Table of effective hole mass and refractive index for crystals of three elements

Calculations with r2SCAN+D3(BJ) in the unnamed plane-wave code were carried out for 7 crystals of three elements, and the resulting effective hole mass and refractive index are collected in the table. Prior to these calculations, the geometries were relaxed using another method, r2SCAN.

| crystal | structure | hole mass (mₑ) | long-wavelength refractive index |
|---|---|---|---|
| Sc2InN3 | P-3m1 | 0.42 | 2.9 |
| CaMgSe2 | C2/m | 0.45 | 2.1 |
| LaNbS4 | I4_1/a | 1.13 | 2.8 |
| Lu2SO2 | Ima2 | 1.72 | 2.2 |
| LiNbO3 | R3c | 1.94 | 2.2 |
| BaSr3O8 | Immm | 2.57 | 1.8 |
| Ba3SrO8 | Immm | 2.85 | 1.8 |

A higher refractive index mostly goes together with a smaller effective hole mass in this table. An exception is found for Lu2SO2 and CaMgSe2: Lu2SO2 has the higher refractive index of the two (2.2 against 2.1), yet its effective hole mass is larger (1.72 mₑ against 0.45 mₑ). When only the 4 crystals that contain oxygen are considered, the mean refractive index is 2.0. The rest average 2.6.